For 12 crystals that contain oxygen we calculated the minimum direct gap and volume per atom with PBE in the unnamed code, and the results are gathered in the table below.

| crystal | structure | minimum direct gap (eV) | volume per atom (Å³) |
|---|---|---|---|
| TiZn2SnO6 | C2/m | 2.196 | 12.6 |
| AlGaIn2O6 | P-6m2 | 1.944 | 11.6 |
| SrHf2PbO6 | P4mm | 3.363 | 14.5 |
| LiAgO | I4/mmm | 1.681 | 13.7 |
| La2YScO6 | Pm | 3.592 | 16.9 |
| BaCaTi2O6 | R3m | 2.511 | 12.7 |
| La2O3 | Ia-3 | 3.678 | 18.6 |
| La4MgS6O | P6_3mc | 2.808 | 22.5 |
| Mg2ZnCdO4 | Amm2 | 1.553 | 13.9 |
| Li2Nb2ZnO7 | I4/mmm | 1.225 | 11.8 |
| Ca2ZnCdO4 | Cm | 1.592 | 15.6 |
| ScAlO3 | R-3c | 3.958 | 9.7 |

The largest minimum direct gap in the table belongs to ScAlO3 (3.958 eV), and the smallest to Li2Nb2ZnO7 (1.225 eV). The minimum direct gap does not follow the volume per atom in any recognisable pattern across this set. Splitting the table helps here: the 4 crystals that contain zinc reach a mean minimum direct gap of 1.642 eV, and the remaining ones 2.942 eV.